Calculated net spin moment per atom, lattice parameter a and formation energy of crystals of space group Pm that contain copper

The table lists the net spin moment per atom, lattice parameter a and formation energy of 9 crystals of space group Pm that contain copper. All values were calculated with PBEsol in the unnamed code.

| crystal | net moment per atom (μB) | a (Å) | formation energy (eV/atom) |
|---|---|---|---|
| MgMnCu4Si2S8 | 0.31 | 6.1147 | -0.64 |
| Co2CuAg2Ir7 | 0.34 | 6.2959 | 0.18 |
| Co8CuAg2Ir | 1.10 | 6.0664 | 0.21 |
| MgZnCdCuO4 | 0.12 | 5.2128 | -1.33 |
| LaYCo4Cu4As4 | 0.13 | 7.2563 | -0.44 |
| Co3CuAg2Ir6 | 0.41 | 6.2668 | 0.20 |
| Co3NiCu4 | 0.65 | 4.9926 | 0.12 |
| Mg2ZnCuO4 | 0.12 | 5.3244 | -1.74 |
| Co9CuAg2 | 1.20 | 6.0077 | 0.21 |

We find no clear link between the formation energy and the lattice parameter a here. The 3 crystals that contain magnesium have a mean lattice parameter a of 5.5506 Å. The others have a mean of 6.1476 Å. The lattice parameter a ranges from 4.9926 Å for Co3NiCu4 to 7.2563 Å for LaYCo4Cu4As4.